For 12 crystals of three elements, we calculated the minimum direct gaps with PBEsol0 in PySCF, and the results are collected below. The geometries used here come from an earlier relaxation with PBE. No calculation is needed for the mean atomic mass, which is fixed by the chemical formula.

```
crystal          structure  minimum direct gap (eV)  mean atomic mass (u)
CuAuI2                P3m1                     1.60                 128.6
InAlSb2              P-4m2                     1.52                  96.3
Al3InSb4              Amm2                     1.96                  85.4
Zn2TeSe               P3m1                     1.60                  84.3
Ga4As3P               Amm2                     1.73                  66.8
Al4SbAs3              Pmm2                     2.26                  56.8
BaTiO3    cubic perovskite                     3.86                  46.6
InAlN2                P3m1                     2.54                  42.5
Al3InP4               P3m1                     3.06                  40.0
SrTiO3    cubic perovskite                     4.28                  36.7
CaTiO3    cubic perovskite                     4.50                  27.2
Al2PN               Pmc2_1                     2.17                  24.7
```

The minimum direct gap ranges from 1.52 eV for InAlSb2 up to 4.50 eV for CaTiO3. A larger minimum direct gap tends to go with a lower mean atomic mass, although not in every case. This does not hold for BaTiO3 and Al2PN. The minimum direct gap of BaTiO3 is larger (3.86 eV against 2.17 eV), but its mean atomic mass of 46.6 u is higher than the 24.7 u of Al2PN. The mean minimum direct gap is 4.21 eV for the 3 crystals that contain oxygen and 2.05 eV for all the others.